For 10 crystals that contain vanadium, the band gap on the k-point mesh, volume per atom and maximum atomic spin moment given below were obtained from PBE+U calculations carried out in VASP. A gap below 0.1 eV counts as zero. Of the quantities in the table, the mean atomic mass alone is fixed by the formula and is not a calculated result.

| crystal | structure | mean atomic mass (u) | gap on the k-point mesh (eV) | volume per atom (Å³) | max. spin moment of an atom (μB) |
|---|---|---|---|---|---|
| Ba2VSbO6 | I4/mmm | 54 | 1.39 | 13.80 | 1.88 |
| Ca5VNi2O10 | I4/mmm | 29 | 0.00 | 12.42 | 1.25 |
| K2VGe3O9 | P6_3/m | 33 | 1.77 | 14.77 | 1.00 |
| Na2V9O19 | C2/m | 27 | 0.00 | 11.76 | 1.13 |
| Ba5V2SbO10 | Cm | 59 | 1.17 | 16.98 | 1.82 |
| SrV3MnO10 | P-1 | 30 | 0.97 | 13.43 | 2.87 |
| V3Fe2PbO8 | Ama2 | 43 | 1.66 | 15.45 | 3.73 |
| NaYV2O6 | Pmn2_1 | 31 | 1.10 | 11.07 | 0.98 |
| V2Ni2O3F9 | C2 | 27 | 1.01 | 13.78 | 1.85 |
| Na3V2NiO6 | P-1 | 27 | 0.42 | 10.76 | 1.77 |

Mean atomic mass and volume per atom are positively correlated in this set: crystals whose mean atomic mass is higher mostly have a larger volume per atom. One exception concerns NaYV2O6 and V2Ni2O3F9. The mean atomic mass is higher for NaYV2O6 (31 u) than for V2Ni2O3F9 (27 u), whereas the volume per atom is smaller for NaYV2O6 (11.07 Å³) than for V2Ni2O3F9 (13.78 Å³).